Computed electron affinity, ionisation energy and minimum direct gap for a set of films with (010) faces

Using LDA as implemented in SIESTA 5.4.2, we computed the electron affinity, ionisation energy and minimum direct gap of 16 films with (010) faces, and the table shows them side by side. The structures themselves come from an earlier relaxation with PBE.

| crystal | crystal structure | film | electron affinity (eV) | ionisation energy (eV) | minimum direct gap (eV) |
|---|---|---|---|---|---|
| YScN2(010) | C2/m | 8.3 Å | 2.6 | 2.9 | 0.3 |
| Ga3SbAs2(010) | Imm2 | 18.8 Å | 4.4 | 4.7 | 0.3 |
| Sc2AlInN4(010) | C2/m | 6.4 Å | 3.6 | 4.0 | 0.5 |
| Si7Ge(010) | Cmm2 | 19.0 Å, H-capped | 4.2 | 4.5 | 0.5 |
| Si2GeN4(010) | P2_1/m | 4.5 Å | 5.6 | 6.1 | 0.6 |
| GaAlSb2(010) | Cm | 11.0 Å | 4.1 | 4.8 | 0.7 |
| AlGaInAs3(010) | Imm2 | 6.2 Å | 4.9 | 5.2 | 0.8 |
| Al2GaInN4(010) | Cm | 8.1 Å | 4.3 | 5.7 | 1.4 |
| Ca4AsPI2(010) | C2/m | 8.7 Å | 2.2 | 3.7 | 1.5 |
| Ga2Se3(010) | Cc | 6.0 Å | 4.3 | 5.7 | 1.5 |
| K2TaAgS4(010) | Fddd | 16.9 Å | 3.4 | 5.2 | 1.8 |
| Al2SbP(010) | Cm | 4.1 Å | 3.8 | 5.5 | 1.9 |
| ZrTiPb2O6(010) | Amm2 | 12.0 Å | 3.1 | 5.5 | 2.5 |
| Y2O3(010) | Pbcn | 8.7 Å | 2.8 | 5.5 | 2.7 |
| Si2N2O(010) | Cmc2_1 | 11.1 Å | 3.9 | 6.9 | 3.0 |
| Li2TaNbO6(010) | Amm2 | 13.3 Å | 4.7 | 7.9 | 3.1 |

Averaged over the 4 crystals that contain oxygen, the minimum direct gap comes to 2.8 eV. For the others it is 1.0 eV. Sorting the table by minimum direct gap reveals a broad trend: crystals with a larger minimum direct gap mostly have a higher ionisation energy too. One pair that goes against it is K2TaAgS4(010) and Si2GeN4(010). Although K2TaAgS4(010) has the larger minimum direct gap, 1.8 eV compared with 0.6 eV, its ionisation energy of 5.2 eV is lower than the 6.1 eV of Si2GeN4(010). Ca4AsPI2(010) and GaAlSb2(010) break the pattern as well. At 1.5 eV, Ca4AsPI2(010) has the larger minimum direct gap of the two, compared with 0.7 eV for GaAlSb2(010), and its ionisation energy is nevertheless lower, at 3.7 eV against 4.8 eV.